Maximum zone-centre phonon frequency without LO shift, mean nearest-neighbour distance and minimum optical phonon frequency of crystals that contain selenium

For 8 crystals that contain selenium, the maximum zone-centre phonon frequency without LO shift, mean nearest-neighbour distance and minimum optical phonon frequency were calculated with PBEsol+U. The calculations were done in VASP 6.6.1. The table shows the results.

```
crystal   structure  max. phonon at Γ, no LO shift (cm⁻¹)  mean nearest-neighbour distance (Å)  min. optical phonon at Γ (cm⁻¹)
CuAgSe         Cmcm                                228.88                                2.419                            17.27
Zn2TeSe        P3m1                                213.25                                2.465                            42.93
ZnAlSbSe        R3m                                345.90                                2.505                            49.12
MgZnTeSe       Pmm2                                285.49                                2.538                            53.06
MgMnTeSe       Pmm2                                269.68                                2.626                            56.09
VCu3Se4       P-43m                                357.24                                2.356                            64.01
ZnAlPSe         R3m                                435.53                                2.358                            76.83
ZnAlSeN         R3m                                530.34                                2.061                           102.10
```

- Most crystals with a higher maximum zone-centre phonon frequency without LO shift also show a higher minimum optical phonon frequency. This does not have to hold for every pair.
- Comparing ZnAlSbSe and MgMnTeSe shows an exception. The maximum zone-centre phonon frequency without LO shift is higher for ZnAlSbSe (345.90 cm⁻¹) than for MgMnTeSe (269.68 cm⁻¹). The minimum optical phonon frequency, however, is lower for ZnAlSbSe (49.12 cm⁻¹) than for MgMnTeSe (56.09 cm⁻¹).
- Of all crystals in the table, ZnAlSeN has the highest minimum optical phonon frequency, at 102.10 cm⁻¹. CuAgSe has the lowest minimum optical phonon frequency, at 17.27 cm⁻¹.
- Of the crystals in the table, 3 contain aluminium. Their mean minimum optical phonon frequency is 76.02 cm⁻¹. The mean minimum optical phonon frequency of all others is 46.67 cm⁻¹.